In this experiment the change in volume per atom and distance to the site's neighbours of 11 point defects in crystals that contain selenium were computed with r2SCAN+D3(BJ), and VASP 6.6.1 was used for all runs. The table collects the results.

```
crystal      crystal structure                      defect  change in volume (%)  mean distance to neighbours (Å)
Sb2Te2Se                  R-3m  Pb-doped, cell of 35 atoms                −0.047                            3.108
Ta2Se                   P4/nmm                    6.25% Sb                 2.342                            3.043
GaInSe2                  P-6m2                      25% Pb                −0.654                            2.945
SnSeS                     P3m1                    6.67% In                −0.079                            2.726
ZrHf2Te3Se3               P3m1                    8.33% Cl                −0.888                            2.672
NbMoSeS3                  P3m1  Br-doped, cell of 24 atoms                 0.712                            2.622
HfSe2                CdI2 type                      25% Ga                −3.141                            2.618
Mo4Se5S3                  P3m1  Sc-doped, cell of 36 atoms                 1.561                            2.585
Mo2Se3S                   P3m1                    16.7% As                −0.868                            2.540
NbMoSe2S2                P-6m2   W-doped, cell of 24 atoms                 0.143                            2.528
W2Mo2SeS7                 P3m1                     4.76% P                −0.599                            2.402
```

In these data the change in volume per atom does not follow the distance to the site's neighbours in any evident way.